With MACE 0.3.16, the density and volume per atom were computed at the MACE-MPA-0 level for 9 crystals of space group I4/mmm that contain silver, which are collected in the following table.

| crystal | density (g/cm³) | volume per atom (Å³) |
|---|---|---|
| Cu4Ag3 | 9.36 | 14.65 |
| TaGa2Ag | 10.54 | 16.87 |
| Al3Ag | 4.63 | 16.91 |
| Ti2Ag | 6.55 | 17.22 |
| Ag5Au4 | 13.62 | 17.98 |
| Ag5Hg4 | 12.32 | 20.10 |
| Hf2Ag | 12.51 | 20.57 |
| SrAg2Si2 | 5.73 | 20.85 |
| CsAgO | 5.04 | 28.20 |

The density ranges from 4.63 g/cm³ for Al3Ag to 13.62 g/cm³ for Ag5Au4. The density and the volume per atom appear to be unrelated for the crystals listed here. Density is obtained as the mean atomic mass divided by the volume per atom. With the mass in u and the volume in Å³, the quotient is multiplied by 1.6605 to give g/cm³.